Below are 19 point defects in crystals that contain gallium with their maximum gap near the Fermi level and maximum shift of a host atom. The values come from calculations with PBE+D3(BJ), run in GPAW.

| crystal | crystal structure | defect | max. gap near the Fermi level (eV) | max. shift of a host atom (Å) |
|---|---|---|---|---|
| GaTeCl | Pnnm | Te interstitial, cell of 25 atoms | 1.37 | 2.038 |
| Ga8Se7S | P3m1 | Se interstitial, cell of 49 atoms | 0.85 | 1.834 |
| GaSe | P6_3/mmc | Ga vacancy, cell of 31 atoms | 0.59 | 1.673 |
| Ga2TeSe | P-3m1 | Se-on-Ga antisite (next to 1 Ga and 3 Te), cell of 32 atoms | 0.29 | 1.335 |
| Ga3InSe3S | P3m1 | S-on-In antisite, cell of 32 atoms | 0.85 | 0.754 |
| Ga4TeSeS2 | P3m1 | H interstitial, cell of 33 atoms | 0.26 | 0.747 |
| YGaSe3 | P3m1 | Se vacancy (next to 3 Ga), cell of 34 atoms | 0.43 | 0.744 |
| GaInSeS | P3m1 | Ga vacancy (next to 1 Ga and 3 S), cell of 31 atoms | 0.44 | 0.657 |
| Ga6TeSe5 | Cm | Se-on-Ga antisite (site 6 of 6), cell of 36 atoms | 0.55 | 0.485 |
| GaIn3TeSe3 | P3m1 | Se vacancy (site 3 of 3), cell of 31 atoms | 0.27 | 0.296 |
| AlGa2AsP2 | P3m1 | As vacancy, cell of 23 atoms | 0.25 | 0.279 |
| GaInS2 | P-3m1 | In interstitial, +0.75% biaxial strain in the (0001) plane, cell of 33 atoms | 0.67 | 0.275 |
| Ga4Se3S | P3m1 | Se vacancy (site 2 of 3), −2.4% biaxial strain in the (0001) plane, cell of 31 atoms | 0.54 | 0.263 |
| Ga3InSeS3 | P3m1 | Se vacancy, cell of 31 atoms | 0.40 | 0.221 |
| GaIn3Se4 | P3m1 | Ga interstitial, cell of 33 atoms | 0.55 | 0.199 |
| Ga2In2Se3S | P3m1 | Li interstitial, cell of 33 atoms | 0.56 | 0.102 |
| Ga4Te3S | P3m1 | S-on-Te antisite (site 2 of 3), cell of 32 atoms | 0.32 | 0.100 |
| Ga3InSe2S2 | P3m1 | S-on-Se antisite (site 2 of 2), cell of 32 atoms | 0.92 | 0.033 |
| GaAlP2 | R3m | Ga-on-Al antisite, cell of 28 atoms | 1.61 | 0.017 |

In this table, the maximum gap near the Fermi level does not clearly track the maximum shift of a host atom. The maximum gap near the Fermi level is largest for the Ga-on-Al antisite in GaAlP2 (1.61 eV) and smallest for the As vacancy in AlGa2AsP2 (0.25 eV).